Calculated surface energy, work function and mean nearest-neighbour distance for films with (111) faces

Listed are 11 films with (111) faces. For each, surface energy, work function and mean nearest-neighbour distance were calculated with r2SCAN, using the unnamed code.

```
crystal     crystal structure    film  surface energy (J/m²)  work function (eV)  mean nearest-neighbour distance (Å)
YSn3(111)          Cu3Au type  10.7 Å                  0.415                 3.9                                 3.15
YPb3(111)          Cu3Au type  11.3 Å                  0.422                 3.7                                 3.22
In(111)                   bcc   4.3 Å                  0.455                 4.0                                 3.27
PdTe2(111)               Pa-3   7.6 Å                  0.473                 4.9                                 2.66
La3In(111)         Cu3Au type  11.7 Å                  0.789                 3.1                                 3.39
Al(111)                   fcc   7.0 Å                  0.905                 3.9                                 2.82
Cu3Pt(111)         Cu3Au type   8.6 Å                  1.611                 5.0                                 2.57
GdPt3(111)         Cu3Au type  11.8 Å                  1.640                 4.3                                 2.87
Ti3Ag(111)         Cu3Au type   9.3 Å                  1.845                 4.2                                 2.83
Co(111)                   fcc  12.2 Å                  2.413                 5.1                                 2.43
Ir(111)                   fcc   8.8 Å                  2.436                 5.5                                 2.68
```

Surface energy and work function tend to rise together across the table. La3In(111) and YSn3(111) do not follow this tendency. The surface energy of La3In(111) is higher (0.789 J/m² vs. 0.415 J/m²), yet its work function is smaller than that of YSn3(111) (3.1 eV vs. 3.9 eV). Of all entries, Ir(111) has the highest surface energy, at 2.436 J/m², and YSn3(111) the lowest, at 0.415 J/m².